The table below lists the mean nearest-neighbour distance, band gap and density of 7 crystals that contain oxygen. All values were calculated with vdW-DF-cx in SIESTA 5.4.2.

```json
[
  {"crystal": "BaSrHf2O6", "structure": "Cmmm", "mean nearest-neighbour distance (Å)": 2.22, "band gap (eV)": 3.55, "density (g/cm³)": 7.946},
  {"crystal": "K2PbO3", "structure": "Cmc2_1", "mean nearest-neighbour distance (Å)": 2.32, "band gap (eV)": 1.19, "density (g/cm³)": 4.926},
  {"crystal": "WO3", "structure": "Cmcm", "mean nearest-neighbour distance (Å)": 1.82, "band gap (eV)": 1.12, "density (g/cm³)": 6.833},
  {"crystal": "In3Cu5O4", "structure": "C2/m", "mean nearest-neighbour distance (Å)": 2.01, "band gap (eV)": 0.00, "density (g/cm³)": 6.400},
  {"crystal": "Rb2PbO3", "structure": "Cmc2_1", "mean nearest-neighbour distance (Å)": 2.36, "band gap (eV)": 1.24, "density (g/cm³)": 5.735},
  {"crystal": "PdIrO2", "structure": "R-3m", "mean nearest-neighbour distance (Å)": 2.02, "band gap (eV)": 0.00, "density (g/cm³)": 10.965},
  {"crystal": "Cs2PbO3", "structure": "Cmc2_1", "mean nearest-neighbour distance (Å)": 2.41, "band gap (eV)": 1.42, "density (g/cm³)": 6.429}
]
```

Crystals with a larger band gap tend to have a larger mean nearest-neighbour distance as well. One exception is BaSrHf2O6. Its band gap of 3.55 eV exceeds the 1.24 eV of Rb2PbO3, but its mean nearest-neighbour distance (2.22 Å) is smaller than that of Rb2PbO3 (2.36 Å).